The maximum atomic spin moment and outward shift of the neighbours shown below were computed for 9 point defects in crystals that contain selenium using rev-vdW-DF2 in VASP 6.6.1.

```
crystal,crystal structure,defect,max. spin moment of an atom (μB),mean outward shift of neighbours (Å)
CrPtSe4,P-3m1,"Se-on-Cr antisite, cell of 24 atoms",2.63,0.11
MoSeS,P6_3mc,"Mo-on-S antisite, cell of 24 atoms",1.55,-0.06
Mo2TeSe2S,P3m1,"Mo-on-Se antisite (site 2 of 2), cell of 24 atoms",1.50,-0.09
Mo4Se3S5,P3m1,"Mo-on-Se antisite (site 3 of 3), cell of 36 atoms",1.47,-0.10
WMoSeS3,P3m1,"W-on-S antisite (site 2 of 3), cell of 24 atoms",1.13,-0.08
Ga2SeS,P-6m2,"S-on-Ga antisite (next to 1 Ga and 3 Se), cell of 32 atoms",0.32,0.18
SnSeS,P3m1,"Se vacancy (site 1 of 2), cell of 23 atoms",0.01,0.02
Mo2Te3Se,P3m1,"Se vacancy, cell of 23 atoms",0.00,-0.03
VMoTe3Se,P3m1,"V vacancy, cell of 23 atoms",0.00,0.02
```

The outward shift of the neighbours does not follow the maximum atomic spin moment in any recognizable way across these crystals.